# Calculated gap between filled and empty levels and defect formation energy of point defects in crystals that contain cadmium

This section treats 12 point defects in crystals that contain cadmium. The table gives their gap between filled and empty levels and defect formation energy, each computed with LDA in Quantum ESPRESSO.

```
crystal      crystal structure                                               defect  gap between filled and empty levels (eV)  defect formation energy (eV)
CdHgTeSe                  P3m1                  Hg-on-Cd antisite, cell of 36 atoms                                     0.000                          0.55
MgZn4CdO6                   R3                    Cu interstitial, cell of 25 atoms                                     0.000                          3.50
Cd7Te2S5                   R3m            S vacancy (site 2 of 5), cell of 41 atoms                                     0.000                          2.66
Zn3CdHg2Te6               P3m1           Hg vacancy (site 1 of 2), cell of 35 atoms                                     0.000                          0.92
ZnCdO2                   P-4m2                    Zn interstitial, cell of 33 atoms                                     0.000                          1.33
Cd2Sn2Se3S                 R3m          Sn vacancy (next to 6 Se), cell of 31 atoms                                     0.000                          0.69
CdHgSeS                   P3m1                    Se interstitial, cell of 37 atoms                                     0.000                          1.49
VCd2AsO7                    Cm                     H interstitial, cell of 34 atoms                                     0.040                          0.12
Mg3Zn2CdO6                P3m1  O vacancy (next to 1 Mg and 3 Zn), cell of 35 atoms                                     0.562                          4.99
MgZnCdHgTe4                I-4                  Zn-on-Mg antisite, cell of 32 atoms                                     0.587                          0.94
MgZn2CdO4                 P3m1                  Zn-on-Cd antisite, cell of 32 atoms                                     0.703                         -1.18
CdTe               zinc blende                         Te vacancy, cell of 31 atoms                                     0.993                          2.25
```

Knowing the defect formation energy of a crystal in this table tells little about its gap between filled and empty levels. Among these crystals, the O vacancy in Mg3Zn2CdO6 has the highest defect formation energy, 4.99 eV, and the Zn-on-Cd antisite in MgZn2CdO4 the lowest, -1.18 eV. All defects here carry no charge. Their energies assume that atoms are exchanged with the pure elements.